### Crystals of space group R-3: electronic permittivity and birefringence

Calculated values of electronic permittivity and birefringence for 10 crystals of space group R-3 are collected in the table. The calculations used LDA in VASP 6.6.1. All structures come from an earlier relaxation with r2SCAN, a different method. The column of mean atomic mass follows from the formula alone.

```
crystal  electronic relative permittivity  birefringence, extraordinary less ordinary index  mean atomic mass (u)
CdGeO3                                4.6                                            0.0288                    47
CaPbO3                                4.8                                           −0.1717                    59
MgSnO3                                3.8                                           −0.0927                    38
HfZnO3                                4.7                                           −0.1270                    58
MgHfO3                                4.0                                           −0.1513                    50
CaSnO3                                3.8                                           −0.0814                    41
ZnSnO3                                4.7                                           −0.0632                    46
RbPF6                                 2.0                                            0.0129                    29
CaGeO3                                3.8                                           −0.0646                    32
ZnGeO3                                4.3                                           −0.0333                    37
```

Crystals with a higher electronic permittivity mostly have a higher mean atomic mass as well, though not without exceptions. Compare ZnSnO3 with MgHfO3: ZnSnO3 has the higher electronic permittivity, 4.7 against 4.0, and still its mean atomic mass (46 u) is lower than that of MgHfO3 (50 u). At the top of the range, CaPbO3 reaches an electronic permittivity of 4.8. At the bottom stands RbPF6 with 2.0. For the 3 crystals that contain zinc, the mean electronic permittivity comes to 4.6. The other crystals give a mean of 3.8.